Here are 11 crystals of space group C2/m. We calculated their shear modulus, Poisson's ratio, density and Debye temperature with PBEsol, using the unnamed plane-wave code. We cannot tell from these calculations whether each crystal can actually be made. Some exist only on paper.

| crystal | shear modulus (GPa) | Poisson's ratio | density (g/cm³) | elastic Debye temperature (K) |
|---|---|---|---|---|
| MnH4Cl2O2 | 6 | 0.358 | 2.3 | 236.7 |
| Si4C | 71 | 0.246 | 2.6 | 686.4 |
| Sc5AlN6 | 162 | 0.203 | 4.3 | 907.3 |
| Co3Ni2Si10 | 83 | 0.307 | 5.0 | 578.5 |
| Li3In2CoO6 | 55 | 0.288 | 5.6 | 483.5 |
| Ba6NO3F2 | 31 | 0.289 | 6.1 | 273.1 |
| TiNbCN | 195 | 0.233 | 6.8 | 816.3 |
| BaW2O6 | 42 | 0.322 | 7.4 | 322.7 |
| Al2PtRh | 69 | 0.336 | 10.3 | 358.2 |
| ReGe2 | 104 | 0.251 | 11.6 | 395.0 |
| Ta2I | 58 | 0.281 | 13.3 | 254.6 |

Which crystal has the highest Poisson's ratio? That's MnH4Cl2O2, at 0.358. The lowest belongs to Sc5AlN6, at 0.203. Put the Poisson's ratio next to the shear modulus. Mostly, when one goes up, the other goes down. The trend isn't perfect. Compare Co3Ni2Si10 with Ta2I. Poisson's ratio: 0.307 and 0.281. Shear modulus: 83 GPa and 58 GPa. So Co3Ni2Si10 has the higher Poisson's ratio, but its shear modulus is higher.